**Results: phonon-limited electron mobility at 300 K and phonon-limited hole mobility at 300 K of crystals that contain indium**

This section reports the phonon-limited electron mobility at 300 K and phonon-limited hole mobility at 300 K of 6 crystals that contain indium. The values were calculated with VASP 6.6.1, using r2SCAN+D3(BJ). The mobility also draws on other calculations: HSE06 bands from VASP, and GGA electron–phonon couplings from Quantum ESPRESSO. The mean atomic mass in the table is not a calculated result but follows from the chemical formula.

<table>
<tr><th>crystal</th><th>structure</th><th>mean atomic mass (u)</th><th>electron mobility at 300 K (cm²/(V s))</th><th>hole mobility at 300 K (cm²/(V s))</th></tr>
<tr><td>InSe</td><td>R3m</td><td>96.9</td><td>1032.2</td><td>126.1</td></tr>
<tr><td>In2TeSe</td><td>R3m</td><td>109.1</td><td>1337.7</td><td>244.9</td></tr>
<tr><td>InBAsN</td><td>Amm2</td><td>53.6</td><td>243.1</td><td>104.5</td></tr>
<tr><td>InS</td><td>R3m</td><td>73.4</td><td>593.5</td><td>76.5</td></tr>
<tr><td>In2SeS</td><td>R3m</td><td>85.2</td><td>719.7</td><td>90.8</td></tr>
<tr><td>InH2N</td><td>P3m1</td><td>32.7</td><td>226.3</td><td>13.0</td></tr>
</table>

The lowest phonon-limited electron mobility at 300 K was calculated for InH2N, 226.3 cm²/(V s), whereas In2TeSe reaches the highest phonon-limited electron mobility at 300 K in the set, 1337.7 cm²/(V s). When sorted by mean atomic mass, the crystals appear in exactly the same order as when sorted by phonon-limited electron mobility at 300 K.